The table lists the density and shear modulus of 11 crystals that contain silicon. All values were calculated with PET-OMat-S in UPET.

```
crystal       structure  density (g/cm³)  shear modulus (GPa)
Si3Sb4             P31c              4.5                14.32
NiRuSi4          P4/nmm              5.3                33.17
Co4Si3Ge          Im-3m              7.3                35.23
ZrSi5Ge2C4         Pmm2              4.0                38.91
Ti3MoSi4           Pmmm              5.0                49.46
Ni2SiGe              Cm              7.0                55.45
HfNbSi2C4          P3m1              6.0                62.47
HfTaRu4Si4       P4/mmm              9.5                64.95
Mg4SiGeSn2N8         P1              4.4                74.59
Hf2TaSi9C12        P31m              5.5                90.41
Si3Ge2SnN8           C2              4.8               104.92
```

In this table, the shear modulus does not follow the density in any clear way. The shear modulus ranges from 14.32 GPa for Si3Sb4 to 104.92 GPa for Si3Ge2SnN8.